**Results for crystals of space group Imm2 that contain phosphorus: density, formation energy and lattice parameter a**

Below are the density, formation energy and lattice parameter a of 9 crystals of space group Imm2 that contain phosphorus. They were calculated, not measured. The method was PBEsol+D3(BJ), and the program was SIESTA.

```
crystal    density (g/cm³)  formation energy (eV/atom)  a (Å)
Al3As2P                3.3                      -0.423   3.95
Ga3As2P                5.0                      -0.308   3.94
Ga2InP3                4.5                      -0.274   3.93
Ga3AsPN                5.2                      -0.273   3.69
AlIn2As2P              4.8                      -0.231   4.13
Al7Sb4P3               3.7                      -0.180   4.13
In3As2P                5.4                      -0.151   4.24
Ga7Sb4P3               5.2                      -0.130   4.11
In3AsPN                5.8                      -0.033   4.01
```

The highest formation energy in the table belongs to In3AsPN, with -0.033 eV/atom. The lowest belongs to Al3As2P, with -0.423 eV/atom. Crystals with a higher density mostly have a higher formation energy as well. Compare Ga3As2P with Al7Sb4P3. Ga3As2P has the higher density of the two, 5.0 g/cm³ against 3.7 g/cm³. Its formation energy is still lower, -0.308 eV/atom against -0.180 eV/atom. This pair is an exception. Down the group, the formation energy rises steadily: Al3As2P -0.423 eV/atom, Ga3As2P -0.308 eV/atom, In3As2P -0.151 eV/atom.